### Calculated band gap, electron affinity and ionisation energy of films with (010) faces

Below you will find 9 films with (010) faces, each with its band gap, electron affinity and ionisation energy. These numbers were calculated, not measured: the method is WC, and the program is SIESTA. Before these calculations, the crystal structures had been relaxed with a different method, PBEsol.

```json
[
  {"crystal": "LaYO3(010)", "crystal structure": "P2_1/m", "film": "3.8 Å", "band gap (eV)": 3.725, "electron affinity (eV)": 0.7, "ionisation energy (eV)": 4.5},
  {"crystal": "Li4SiGeO6(010)", "crystal structure": "Cm", "film": "14.2 Å", "band gap (eV)": 4.149, "electron affinity (eV)": 1.8, "ionisation energy (eV)": 6.0},
  {"crystal": "Ti2N2O(010)", "crystal structure": "Cmc2_1", "film": "6.0 Å", "band gap (eV)": 2.260, "electron affinity (eV)": 2.3, "ionisation energy (eV)": 4.6},
  {"crystal": "GaAgAsBr(010)", "crystal structure": "Cc", "film": "4.2 Å", "band gap (eV)": 2.232, "electron affinity (eV)": 3.4, "ionisation energy (eV)": 5.6},
  {"crystal": "Si5Ge(010)", "crystal structure": "Imm2", "film": "11.6 Å, H-capped", "band gap (eV)": 0.868, "electron affinity (eV)": 3.7, "ionisation energy (eV)": 4.5},
  {"crystal": "ZrTiO4(010)", "crystal structure": "P2_1/m", "film": "5.4 Å", "band gap (eV)": 3.392, "electron affinity (eV)": 3.8, "ionisation energy (eV)": 7.2},
  {"crystal": "ZnCd3Se3S(010)", "crystal structure": "Cm", "film": "10.4 Å", "band gap (eV)": 1.721, "electron affinity (eV)": 4.1, "ionisation energy (eV)": 5.9},
  {"crystal": "ZnHg3Te2Se2(010)", "crystal structure": "Cm", "film": "10.9 Å", "band gap (eV)": 0.868, "electron affinity (eV)": 4.2, "ionisation energy (eV)": 5.0},
  {"crystal": "CdSbS2Br(010)", "crystal structure": "C2/m", "film": "5.9 Å", "band gap (eV)": 1.004, "electron affinity (eV)": 4.7, "ionisation energy (eV)": 5.7}
]
```

The band gap and the electron affinity tend to move in opposite directions: where the band gap is larger, the electron affinity is mostly smaller. The trend is not followed by ZrTiO4(010) and GaAgAsBr(010). The band gap of ZrTiO4(010) is larger (3.392 eV, against 2.232 eV for GaAgAsBr(010)), while the electron affinity of ZrTiO4(010), at 3.8 eV, is larger than the 3.4 eV of GaAgAsBr(010). On average, the band gap is 3.381 eV for the 4 crystals that contain oxygen and 1.339 eV for the remaining ones.